Elastic constant C11, elastic constant C13 and transverse speed of sound of crystals that contain zinc

Each of the 10 crystals that contain zinc in the table has its elastic constant C11, elastic constant C13 and transverse speed of sound listed, as calculated with PET-OMAD-S in UPET.

| crystal | structure | C11 (GPa) | C13 (GPa) | transverse speed of sound (km/s) |
|---|---|---|---|---|
| HgZnTe2 | P6_3mc | 63 | 30.4 | 1.47 |
| Zn2CdTe3 | P3m1 | 74 | 28.0 | 1.84 |
| MgZnSeS | P3m1 | 86 | 37.7 | 2.41 |
| ZnCd3SeS3 | R3m | 92 | 42.6 | 1.99 |
| ZnBi2S4 | I-42d | 97 | 44.6 | 1.89 |
| Zn2CdSe2S | I-4m2 | 101 | 52.5 | 2.15 |
| Zn6CdHgS8 | P3m1 | 105 | 44.7 | 2.37 |
| Mg3ZnSe4 | R-3m | 115 | 40.2 | 2.80 |
| Zn3Be3Se5S | P3m1 | 121 | 37.3 | 2.83 |
| SrZnAsF | P4/nmm | 123 | 37.0 | 2.38 |

Of all entries, SrZnAsF has the highest elastic constant C11 (123 GPa) and HgZnTe2 the lowest elastic constant C11 (63 GPa). The elastic constant C11 and the transverse speed of sound tend to rise together: a higher elastic constant C11 usually comes with a higher transverse speed of sound. Compare Zn2CdSe2S with MgZnSeS. With 101 GPa, Zn2CdSe2S has a higher elastic constant C11 than MgZnSeS (86 GPa), and still its transverse speed of sound of 2.15 km/s is lower than that of MgZnSeS, which is 2.41 km/s.